**Gap between filled and empty levels and change in volume per atom across a set of germanium-doped crystals that contain sulfur**

For 16 germanium-doped crystals that contain sulfur, we calculated the gap between filled and empty levels and change in volume per atom with r2SCAN in VASP, and the results are listed in the table.

| crystal | crystal structure | defect | gap between filled and empty levels (eV) | change in volume (%) |
|---|---|---|---|---|
| BeAg2SnS4 | I-4 | Ge-doped, cell of 32 atoms | 1.52 | -1.8 |
| Cu2HgSnS4 | I-42m | Ge-doped, cell of 32 atoms | 0.05 | -1.7 |
| In4CdSb4S | R3m | Ge-doped, cell of 30 atoms | 0.00 | -1.5 |
| TlS | I4/mcm | Ge-doped, cell of 32 atoms | 0.00 | -0.7 |
| Pb6SeS5 | P2/m | Ge-doped, cell of 24 atoms | 0.73 | -0.5 |
| In2CdS4 | Ama2 | Ge-doped, cell of 28 atoms | 0.00 | -0.4 |
| SiS2 | P2_1/c | Ge-doped, cell of 36 atoms | 2.95 | 0.7 |
| AgGaS2 | I-42d | Ge-doped, cell of 32 atoms | 0.33 | 0.8 |
| ScAl2InS6 | R3 | Ge-doped, cell of 40 atoms | 0.10 | 0.9 |
| Al2CdS4 | I-4 | Ge-doped, cell of 35 atoms | 0.35 | 1.1 |
| GaCuS2 | I-42d | Ge-doped, cell of 32 atoms | 0.00 | 1.2 |
| LiZnPS4 | I-4 | Ge-doped, cell of 35 atoms | 0.00 | 1.2 |
| AlCuS2 | I-42d | Ge-doped, cell of 32 atoms | 0.00 | 1.3 |
| AlAgS2 | I-42d | Ge-doped, cell of 32 atoms | 0.08 | 1.3 |
| CuBS2 | I-42d | Ge-doped, cell of 32 atoms | 0.00 | 4.9 |
| BPS4 | I-4 | Ge-doped, cell of 30 atoms | 0.39 | 5.8 |

If you look for a link between gap between filled and empty levels and change in volume per atom in these data, you will not find a clear one.